For a first look at crystals of space group I4/mmm that contain oxygen, the table shows the elastic constant C13 and mean nearest-neighbour distance of 9 of them, as calculated with MACE-MPA-0 in MACE.

| crystal | C13 (GPa) | mean nearest-neighbour distance (Å) |
|---|---|---|
| Lu2CuO4 | 58 | 2.08 |
| Mg4MnO5 | 92 | 2.14 |
| Y2PdO4 | 63 | 2.16 |
| Ce2CuO4 | 73 | 2.20 |
| Ba2TiO4 | 71 | 2.22 |
| Ba3In2O6 | 49 | 2.29 |
| Ba3Bi2O6 | 28 | 2.35 |
| Sb2SeO2 | 44 | 2.46 |
| K2Na2Br2O | 12 | 2.51 |

As a general tendency, the mean nearest-neighbour distance is smaller where the elastic constant C13 is higher. The trend is not followed by Ce2CuO4 and Lu2CuO4. The elastic constant C13 of Ce2CuO4 is higher (73 GPa, against 58 GPa for Lu2CuO4), while the mean nearest-neighbour distance of Ce2CuO4, at 2.20 Å, is larger than the 2.08 Å of Lu2CuO4. The highest elastic constant C13 belongs to Mg4MnO5 (92 GPa), and the lowest to K2Na2Br2O (12 GPa).